This table collects calculated transverse speed of sound and mean nearest-neighbour distance for 10 crystals that contain vanadium, obtained with HSE06 in the unnamed plane-wave code. Unlike the other columns, the mean atomic mass comes directly from the formula, not from the calculations.

\begin{tabular}{lrrrr}
\hline
crystal & structure & transverse speed of sound (km/s) & mean atomic mass (u) & mean nearest-neighbour distance (Å) \\
\hline
TaV3C4 & Pm-3m & 5.482 & 47.73 & 2.11 \\
Hf3VCo4 & Im-3m & 2.846 & 102.77 & 2.72 \\
VRu3 & Cu3Au type & 3.868 & 88.54 & 2.65 \\
VMo & CsCl type & 2.253 & 73.45 & 2.63 \\
Nb3V3CoRh & R3 & 3.446 & 74.17 & 2.48 \\
VNi2 & Immm & 3.266 & 56.11 & 2.49 \\
HfV3C4 & Pm-3m & 5.200 & 47.42 & 2.13 \\
HfVSn2O8 & Immm & 3.882 & 49.57 & 1.99 \\
VWB4 & Pmma & 4.580 & 46.34 & 1.92 \\
VMoSi4 & C2/m & 5.420 & 43.21 & 2.55 \\
\hline
\end{tabular}

- As a tendency, transverse speed of sound and mean atomic mass move in opposite directions across these crystals.
- Against this tendency, TaV3C4 combines a higher transverse speed of sound than VWB4 (5.482 km/s against 4.580 km/s) with a mean atomic mass that is higher (47.73 u against 46.34 u).
- Almost the same transverse speed of sound (3.868 km/s for VRu3, 3.882 km/s for HfVSn2O8) goes with a clearly different mean atomic mass (88.54 u against 49.57 u).